This table gives calculated values of the maximum gap near the Fermi level and substitution energy for 15 carbon-doped crystals, with every calculation done in VASP 6.6.1 at the PBEsol level.

```
crystal     crystal structure                                                              defect  max. gap near the Fermi level (eV)  substitution energy (eV)
AlGa5As6                   R3                                           C-doped, cell of 24 atoms                               0.495                     2.270
Al4GaP5                   R3m                                           C-doped, cell of 30 atoms                               1.267                     2.499
Zn4Si3GeN8                 P1                                           C-doped, cell of 32 atoms                               2.285                     3.905
Si3N4                  P6_3/m                                           C-doped, cell of 42 atoms                               2.775                     3.814
GaAlP2                 Pmc2_1                                           C-doped, cell of 32 atoms                               1.315                     2.481
Ge2TeS                     Cm                                           C-doped, cell of 36 atoms                               0.209                     4.212
Si5GeN8                    Cc                                           C-doped, cell of 28 atoms                               2.870                     3.897
Si2GeN4                    Cc                                           C-doped, cell of 28 atoms                               1.772                     3.179
Sc5InN6                  C2/m                                           C-doped, cell of 24 atoms                               0.335                     3.909
Sn3N4                    P31c                                           C-doped, cell of 28 atoms                               0.329                     3.038
GaAlN2                     Pm                                           C-doped, cell of 24 atoms                               1.278                     3.765
Al2GaN3                Cmc2_1                                           C-doped, cell of 36 atoms                               2.759                     4.557
SiGe                    I-4m2  C-doped, −0.8% biaxial strain in the (001) plane, cell of 30 atoms                               0.367                     1.460
AlGa3P4                 P-42m  C-doped, +2.4% biaxial strain in the (001) plane, cell of 32 atoms                               0.956                     2.817
Sr2NCl                   R-3m   C-doped, +1% biaxial strain in the (0001) plane, cell of 28 atoms                               0.875                     4.005
```

The maximum gap near the Fermi level ranges from 0.209 eV for C-doped Ge2TeS, which has the smallest maximum gap near the Fermi level, up to 2.870 eV for C-doped Si5GeN8, which has the largest maximum gap near the Fermi level. In this table, the substitution energy and the maximum gap near the Fermi level do not seem to be related in any clear way. A mean maximum gap near the Fermi level of 2.014 eV is found for the 5 crystals that contain silicon, against 0.982 eV for all the others.

Only neutral defects are considered, and their energies are relative to the pure elements with which atoms are exchanged.